### Computed distance to the site's neighbours, maximum atomic spin moment and change in volume per atom for point defects in crystals that contain tungsten

Calculated with PBEsol in VASP 6.6.1, the distance to the site's neighbours, maximum atomic spin moment and change in volume per atom of 8 point defects in crystals that contain tungsten are summarized in the following table.

```json
[
  {"crystal": "TaCo6W", "crystal structure": "P-6m2", "defect": "8.33% Pt", "mean distance to neighbours (Å)": 2.5683, "max. spin moment of an atom (μB)": 0.33, "change in volume (%)": 3.381},
  {"crystal": "Al5CuWMo", "crystal structure": "P4/mmm", "defect": "Mn-doped, cell of 32 atoms", "mean distance to neighbours (Å)": 2.6379, "max. spin moment of an atom (μB)": 1.63, "change in volume (%)": -0.987},
  {"crystal": "Sr2NiWO6", "crystal structure": "I4/m", "defect": "Zn-doped, cell of 40 atoms", "mean distance to neighbours (Å)": 2.0596, "max. spin moment of an atom (μB)": 1.57, "change in volume (%)": 0.776},
  {"crystal": "Al5CoW2", "crystal structure": "P4/mmm", "defect": "Ga-doped, cell of 32 atoms", "mean distance to neighbours (Å)": 2.7776, "max. spin moment of an atom (μB)": 1.25, "change in volume (%)": 0.073},
  {"crystal": "Ba2CoWO6", "crystal structure": "Fm-3m", "defect": "Mg-doped, cell of 40 atoms", "mean distance to neighbours (Å)": 2.0841, "max. spin moment of an atom (μB)": 2.59, "change in volume (%)": 0.505},
  {"crystal": "SrWO4", "crystal structure": "I4_1/a", "defect": "12.5% N", "mean distance to neighbours (Å)": 1.8517, "max. spin moment of an atom (μB)": 0.47, "change in volume (%)": 1.044},
  {"crystal": "In6WO12", "crystal structure": "R-3", "defect": "4.17% N", "mean distance to neighbours (Å)": 2.2150, "max. spin moment of an atom (μB)": 0.48, "change in volume (%)": 0.543},
  {"crystal": "WMoO6", "crystal structure": "P4/n", "defect": "8.33% N", "mean distance to neighbours (Å)": 1.7486, "max. spin moment of an atom (μB)": 0.31, "change in volume (%)": 4.411}
]
```

Of all entries, Ga-doped Al5CoW2 has the largest distance to the site's neighbours (2.7776 Å) and WMoO6 with 8.33% N the smallest (1.7486 Å). There is a clear tendency for the distance to the site's neighbours to be smaller in crystals whose change in volume per atom is larger. One departure from this trend involves TaCo6W with 8.33% Pt and Zn-doped Sr2NiWO6: although the change in volume per atom of TaCo6W with 8.33% Pt is larger (3.381 % versus 0.776 %), its distance to the site's neighbours, 2.5683 Å, is larger than that of Zn-doped Sr2NiWO6, 2.0596 Å. Of the crystals in the table, 5 contain oxygen. Their mean distance to the site's neighbours is 1.9918 Å, whereas that of the others is 2.6613 Å.